## Change in volume per atom and distance to the site's neighbours in point defects in crystals that contain arsenic

The table below lists the change in volume per atom and distance to the site's neighbours of 11 point defects in crystals that contain arsenic, all calculated with WC in SIESTA.

| crystal | crystal structure | defect | change in volume (%) | mean distance to neighbours (Å) |
|---|---|---|---|---|
| LiAsF6 | R-3 | Sn-doped, cell of 32 atoms | 3.20 | 1.9989 |
| GaIn3AsN3 | Pm | 16.7% Cd | -1.37 | 2.2183 |
| CaFe2As2 | I4/mmm | 25% Ru | 3.30 | 2.3900 |
| GaTlAsP | Pmm2 | 25% Si | 0.47 | 2.3916 |
| Ga5As3P2 | I-4m2 | Si-doped, cell of 30 atoms | 0.28 | 2.4081 |
| AlGaIn2As4 | R3m | 25% Ge | -1.12 | 2.5027 |
| Ga2SbAs | P-4m2 | S-doped, cell of 32 atoms | -0.99 | 2.5069 |
| AlIn3SbAsP2 | Pm | 16.7% Zn | -3.94 | 2.5103 |
| InAs | zinc blende | Au-doped, cell of 32 atoms | -1.02 | 2.5282 |
| Ba2Pd4BiAs3 | I4mm | 12.5% Cu | -0.35 | 2.5840 |
| Rh2As | antifluorite | 12.5% Sb | 2.12 | 2.5847 |

In this table, the change in volume per atom and the distance to the site's neighbours show no clear relation to each other. Of all the crystals in the table, CaFe2As2 with 25% Ru has the largest change in volume per atom, at 3.30 %, and AlIn3SbAsP2 with 16.7% Zn has the smallest, at -3.94 %. On average, the change in volume per atom is -1.86 % for the 4 crystals that contain indium and 1.15 % for the remaining ones.